Values of volume per atom and density in crystals of space group Immm that contain oxygen

The volume per atom and density in this table rest on calculations with rigid-ion Morse in LAMMPS 22 Jul 2025 and cover 12 crystals of space group Immm that contain oxygen. The calculations do not produce the mean atomic mass. The formula alone determines it.

\begin{tabular}{lrrr}
\hline
crystal & mean atomic mass (u) & volume per atom (Å³) & density (g/cm³) \\
\hline
Mg4CoO5 & 23.6 & 9.5 & 4.11 \\
Si6GeSnO16 & 25.7 & 8.9 & 4.78 \\
Mg3Zn2O5 & 28.4 & 9.3 & 5.05 \\
Ti3GeO8 & 28.7 & 10.2 & 4.67 \\
Mg3Mn4O7 & 28.9 & 10.3 & 4.65 \\
SrMg2O3 & 30.7 & 12.4 & 4.10 \\
Ti3SnO8 & 32.5 & 10.8 & 4.98 \\
SiGe2SnO8 & 35.0 & 9.8 & 5.93 \\
SnSiO4 & 35.1 & 10.2 & 5.74 \\
ZrGe3O8 & 36.4 & 10.3 & 5.88 \\
Zr3SnO8 & 43.4 & 12.6 & 5.71 \\
GeSn3O8 & 46.4 & 11.3 & 6.81 \\
\hline
\end{tabular}

As a rule, the volume per atom is larger where the mean atomic mass is higher, with some exceptions. Against the trend, the volume per atom of ZrGe3O8 is smaller than that of SrMg2O3, 10.3 Å³ against 12.4 Å³, although its mean atomic mass is higher, 36.4 u against 30.7 u.

The tendency fails for SiGe2SnO8 and Mg3Mn4O7 too. Here SiGe2SnO8 has the higher mean atomic mass, 35.0 u against 28.9 u, but its volume per atom (9.8 Å³) is smaller than that of Mg3Mn4O7 (10.3 Å³). The table places Zr3SnO8 at the top in volume per atom with 12.6 Å³ and Si6GeSnO16 at the bottom with 8.9 Å³.